Results for crystals of space group C2/m: density, band gap, formation energy and mean nearest-neighbour distance

Using the unnamed code with r2SCAN, I calculated the density, band gap, formation energy and mean nearest-neighbour distance of 17 crystals of space group C2/m, and these are the values.

| crystal | density (g/cm³) | band gap (eV) | formation energy (eV/atom) | mean nearest-neighbour distance (Å) |
|---|---|---|---|---|
| GeSn5Se6 | 6.0 | 0.0 | −0.3557 | 2.91 |
| Al5Ag | 4.1 | 0.0 | 0.0324 | 2.83 |
| TiMo2SnTe8 | 6.5 | 0.0 | −0.2658 | 2.76 |
| WMoSi4 | 8.1 | 0.0 | −0.3920 | 2.59 |
| Ge2Sn | 5.5 | 0.0 | 0.0386 | 2.52 |
| PdPt3Si8 | 8.0 | 0.0 | −0.3582 | 2.39 |
| Ce3HfO8 | 7.9 | 2.2 | −3.6825 | 2.26 |
| Ti5SnC6 | 5.6 | 0.0 | −0.5209 | 2.17 |
| ZrIn2F6 | 4.1 | 2.9 | −3.0436 | 2.12 |
| Ti2NbN3 | 6.4 | 0.0 | −1.6712 | 2.12 |
| Sr4RhSbO8 | 5.9 | 0.3 | −2.4140 | 2.12 |
| Nb4V2C3 | 7.2 | 0.0 | −0.5521 | 2.12 |
| Sr4NbAlO8 | 5.2 | 2.8 | −3.1986 | 2.11 |
| La2GaAg3O6 | 6.4 | 2.4 | −1.9559 | 2.10 |
| ZnCuO2 | 7.1 | 0.0 | −1.0122 | 2.10 |
| Mg4ZrHfO8 | 5.0 | 4.6 | −3.2413 | 2.03 |
| ScCN | 3.4 | 1.0 | −0.7242 | 1.63 |

The largest mean nearest-neighbour distance I found is that of GeSn5Se6 (2.91 Å). The smallest mean nearest-neighbour distance is that of ScCN (1.63 Å). Broadly, the mean nearest-neighbour distance rises with the formation energy across the table, though not in every case. ScCN and Ce3HfO8 go against this. ScCN has the higher formation energy of the two (−0.7242 eV/atom against −3.6825 eV/atom), but its mean nearest-neighbour distance of 1.63 Å is smaller than the 2.26 Å of Ce3HfO8. ZnCuO2 likewise does not follow the tendency when compared with ZrIn2F6. Its formation energy is higher (−1.0122 eV/atom versus −3.0436 eV/atom), but its mean nearest-neighbour distance is smaller (2.10 Å versus 2.12 Å).